The table below lists the Young's modulus and Poisson's ratio of 19 crystals that contain nitrogen, which I calculated with PET-OMAD-S in UPET 0.3.1. The mean atomic mass is taken from the formula, so it is not a calculated result like the rest of the table.

```
crystal     structure  Young's modulus (GPa)  mean atomic mass (u)  Poisson's ratio
GaB3N4          P-43m                  548.1                    20             0.20
Ta3NbN4            C2                  484.4                    86             0.24
TaV5N6          P-62m                  477.9                    43             0.25
TaMoN2           Pmm2                  436.2                    76             0.28
Ti2Nb2C3N      I4/mmm                  409.9                    41             0.24
HfTiN2         P4/nmm                  371.9                    64             0.25
Nb3V2CN4         Immm                  350.9                    45             0.30
ZrSi4GeN8       F-43m                  307.4                    28             0.30
Sc3In2N5       I4/mmm                  296.1                    43             0.23
AlGaInB5N8         Pm                  277.6                    24             0.30
ZnGeN2           R-3m                  266.8                    42             0.29
Sc7GaN8         P-6m2                  194.2                    31             0.30
ScAl2InN4        P3m1                  171.2                    34             0.32
Zr4As3N         Pm-3m                  160.4                    75             0.31
ScGaN2             Cm                  153.4                    36             0.33
Sc2ZnSnN4          Pm                  126.4                    41             0.35
Al2In3As4N        R3m                   76.7                    71             0.31
Zn2P3C2N           Cc                   35.0                    33             0.31
KN3              R-3m                   10.4                    20             0.39
```

On the whole, crystals with a higher Young's modulus have a lower Poisson's ratio, though the rule is not strict. Not every pair fits. For TaMoN2 and Sc3In2N5 the Young's modulus is 436.2 GPa and 296.1 GPa, the Poisson's ratio 0.28 and 0.23, so TaMoN2 has the higher Poisson's ratio in spite of its higher Young's modulus. Of the crystals in the table, KN3 has the highest Poisson's ratio (0.39) and GaB3N4 the lowest (0.20).